A computational survey of effective electron mass and band gap in crystals of three elements

Using CP2K at the optB88-vdW level, we have calculated the effective electron mass and band gap of 8 crystals of three elements. The results are collected in the table below. Prior to these calculations, all structures were relaxed using rev-vdW-DF2. The mean atomic mass is not a calculated quantity but follows directly from the chemical formula.

\begin{tabular}{lrrrr}
\hline
crystal & structure & mean atomic mass (u) & electron mass (mₑ) & band gap (eV) \\
\hline
Al3Ga5N8 & Pmm2 & 34 & 0.2 & 1.9 \\
InBN2 & Pmmn & 38 & 0.2 & 0.6 \\
Sn2SeS3 & P3m1 & 69 & 0.3 & 0.6 \\
InBN2 & Pmm2 & 38 & 0.4 & 0.9 \\
MgGeO2 & P4mm & 32 & 0.6 & 1.3 \\
Sc4GeTe7 & P-3m1 & 95 & 0.6 & 0.5 \\
AlBN2 & Pmmn & 16 & 0.6 & 3.5 \\
Zr2SeS3 & P3m1 & 60 & 0.7 & 0.5 \\
\hline
\end{tabular}

- Averaged over the 4 crystals that contain nitrogen, the band gap is 1.7 eV. For the other crystals the mean is 0.7 eV.
- In broad terms, the band gap tends to be smaller where the mean atomic mass is higher.
- Al3Ga5N8 and MgGeO2 run counter to this tendency. The mean atomic mass of Al3Ga5N8 (34 u) exceeds that of MgGeO2 (32 u), whereas the band gap of Al3Ga5N8 (1.9 eV) is larger than that of MgGeO2 (1.3 eV).